In this example we computed the minimum direct gap, electron affinity and surface energy of 11 films with (11-20) faces that contain nitrogen. Every calculation used PBEsol and was run in the unnamed plane-wave code.

| crystal | crystal structure | film | minimum direct gap (eV) | electron affinity (eV) | surface energy (J/m²) |
|---|---|---|---|---|---|
| ZrZnN2(11-20) | P3m1 | 6.5 Å | 2.31 | 2.35 | 1.5 |
| MgSiN2(11-20) | P3m1 | 9.3 Å | 1.73 | 2.97 | 0.9 |
| Al3GaP2N2(11-20) | P3m1 | 5.2 Å | 1.45 | 4.15 | 0.8 |
| Sc3AlN4(11-20) | R-3m | 6.2 Å | 1.39 | 2.67 | 2.6 |
| Al2In2P3N(11-20) | P3m1 | 5.8 Å | 1.13 | 4.34 | 0.8 |
| YScInN3(11-20) | P3m1 | 10.0 Å | 0.99 | 2.73 | 2.1 |
| GaIn3N4(11-20) | R3m | 6.9 Å | 0.79 | 4.65 | 1.4 |
| In2AsN(11-20) | P3m1 | 5.8 Å | 0.62 | 4.63 | 0.5 |
| Ga2AsN(11-20) | R3m | 7.1 Å | 0.59 | 4.41 | 0.3 |
| Y3AlN4(11-20) | R-3m | 8.3 Å | 0.52 | 2.46 | 2.1 |
| AlGaAsN(11-20) | P3m1 | 8.8 Å | 0.47 | 4.15 | 0.0 |

Of all the crystals, Sc3AlN4(11-20) had the highest surface energy (2.6 J/m²), while AlGaAsN(11-20) had the lowest (0.0 J/m²). Next we compared the surface energy with the electron affinity. Crystals with a higher surface energy mostly had a smaller electron affinity, though not in every case.

The trend breaks for GaIn3N4(11-20) and AlGaAsN(11-20). Although the surface energy of GaIn3N4(11-20) is higher (1.4 J/m², compared with 0.0 J/m² for AlGaAsN(11-20)), the electron affinity of GaIn3N4(11-20) is larger (4.65 eV, compared with 4.15 eV). We split the table into two groups. The 3 crystals that contain arsenic had a mean surface energy of 0.3 J/m², and the rest had a mean of 1.5 J/m².